# Layer spacing and minimum direct gap across sheets that contain antimony

For 13 sheets that contain antimony we have calculated the layer spacing and minimum direct gap with r2SCAN+D3(BJ), using VASP 6.6.1, and the results are collected in the following table.

```
crystal                      form  layer spacing (Å)  minimum direct gap (eV)
Sb2TeSe2     parallel, Se over Se              10.79                     0.96
BiSbTe2Se    parallel, Te over Se              10.24                     0.72
BiSbTeSe2    parallel, Se over Bi              10.17                     1.05
Sb4Te3Se3                3 layers              10.08                     0.29
InSbTe2Se                2 layers              10.02                     0.49
ScSb3Te2Se4              2 layers               9.92                     0.36
Sb4Te2Se3S               2 layers               9.87                     0.50
GaSb3Te2Se4              2 layers               9.71                     0.50
BiSbS3                   2 layers               9.28                     1.28
AgSbP2Se6                2 layers               6.79                     1.70
SbAsI3Cl3                2 layers               6.49                     2.83
Sb2S2O                   2 layers               5.38                     1.93
SbPO4                    2 layers               5.12                     4.77
```

In the table, SbPO4 has the largest minimum direct gap and Sb4Te3Se3 the smallest, with values of 4.77 eV and 0.29 eV respectively. On the whole, crystals with a larger minimum direct gap tend to have a smaller layer spacing, although the trend is not without exceptions.

Looking closely, Sb2TeSe2 and ScSb3Te2Se4 do not fit the pattern. The minimum direct gap is 0.96 eV for Sb2TeSe2 and 0.36 eV for ScSb3Te2Se4, while the layer spacing is 10.79 Å for Sb2TeSe2 and 9.92 Å for ScSb3Te2Se4, so the layer spacing of Sb2TeSe2 is larger. Splitting the table into the 9 crystals that contain selenium and those that do not, we find mean values of the minimum direct gap of 0.73 eV and 2.70 eV respectively.